**Crystals of space group R-3m that contain platinum: transverse speed of sound and density**

The transverse speed of sound and density given here for 15 crystals of space group R-3m that contain platinum were calculated, with PET-OMat-S as the method and UPET 0.3.1 as the code.

```
crystal   transverse speed of sound (km/s)  density (g/cm³)
Sr2PdPt3                               1.9             11.7
PtGeO2                                 2.1              9.8
AlPt                                   1.7             12.1
NiPtSi4                                1.7              6.8
Pt4GeSe5                               1.6             10.9
Pt4GeS5                                1.7             10.2
Ni4Pt                                  2.8             11.9
PtSn3Se8                               1.8              6.0
CoPt3Si8                               1.7              7.8
Pt4GeTe5                               1.7             11.0
Al7Pt                                  2.1              4.9
AgPt                                   1.9             15.3
FeCoPt2                                2.5             15.2
Cu2AgPt                                2.0             12.4
Ti3Co4Pt                               2.5              9.2
```

For these crystals, knowing the transverse speed of sound tells you little about the density.